Calculated values (PET-MAD-S 1.6, UPET) of the elastic constant C12, Poisson's ratio and elastic constant C33 are tabulated for 11 crystals of two elements. The mean atomic mass is not a calculated result. It follows from the formula.

| crystal | mean atomic mass (u) | C12 (GPa) | Poisson's ratio | C33 (GPa) |
|---|---|---|---|---|
| Pt5Rh (P4/mmm) | 179.72 | 173.11 | 0.3994 | 275.0 |
| MgO (P4_2/mnm) | 20.15 | 93.07 | 0.3364 | 214.8 |
| AlP (NiAs type) | 28.98 | 69.85 | 0.3128 | 213.2 |
| NbAs (NiAs type) | 83.91 | 73.64 | 0.3067 | 242.9 |
| Al5Pd (I4/mcm) | 40.22 | 55.31 | 0.2845 | 214.6 |
| NbW3 (P4/mmm) | 161.11 | 133.99 | 0.2815 | 342.8 |
| RhRu3 (P-6m2) | 101.53 | 175.95 | 0.2781 | 531.5 |
| NbS (NiAs type) | 62.48 | 116.10 | 0.2694 | 282.9 |
| Nb3Te4 (P6_3/m) | 112.73 | 36.03 | 0.2631 | 114.1 |
| Ca2Bi (I4/mmm) | 96.38 | 13.36 | 0.1841 | 84.5 |
| NbB2 (P6/mmm) | 38.18 | 72.88 | 0.1796 | 282.4 |

Crystals with a higher elastic constant C33 mostly have a higher elastic constant C12 as well. NbS and Pt5Rh run against this. NbS has the higher elastic constant C33 (282.9 GPa against 275.0 GPa), but its elastic constant C12, 116.10 GPa, is lower than the 173.11 GPa of Pt5Rh. A further exception is found for NbB2 and MgO: NbB2 has the higher elastic constant C33 (282.4 GPa against 214.8 GPa), yet its elastic constant C12 is lower than that of MgO (72.88 GPa against 93.07 GPa).